Density of states near the Fermi level and surface energy of films with (11-20) faces that contain germanium

SIESTA 5.4.2 was used to calculate density of states near the Fermi level and surface energy at the PBE level for 7 films with (11-20) faces that contain germanium, and the table reports the values obtained.

| crystal | crystal structure | film | DOS within 0.2 eV of the Fermi level (states/eV per atom) | surface energy (J/m²) |
|---|---|---|---|---|
| Ni2Ru2SiGe(11-20) | P3m1 | 4.1 Å | 1.194 | 1.79 |
| NiPdGe(11-20) | P3m1 | 8.1 Å | 0.754 | 1.20 |
| LuAuGe(11-20) | P6_3mc | 6.7 Å | 0.590 | 1.36 |
| Si2GeC(11-20) | P3m1 | 5.2 Å | 0.497 | 0.61 |
| Li2CdSiGe2(11-20) | R3m | 6.5 Å | 0.375 | 0.49 |
| SiGe2Pb(11-20) | R3m | 10.6 Å | 0.309 | 0.59 |
| CaSiGe(11-20) | R3m | 11.8 Å | 0.210 | 0.91 |

Surface energy ranges from 0.49 J/m² for Li2CdSiGe2(11-20) to 1.79 J/m² for Ni2Ru2SiGe(11-20). The data show a tendency for a higher surface energy to go with a higher density of states near the Fermi level. CaSiGe(11-20) and Li2CdSiGe2(11-20) deviate from this tendency. CaSiGe(11-20) has the higher surface energy of the two (0.91 J/m² against 0.49 J/m²), yet its density of states near the Fermi level is lower than that of Li2CdSiGe2(11-20) (0.210 states/eV per atom against 0.375 states/eV per atom).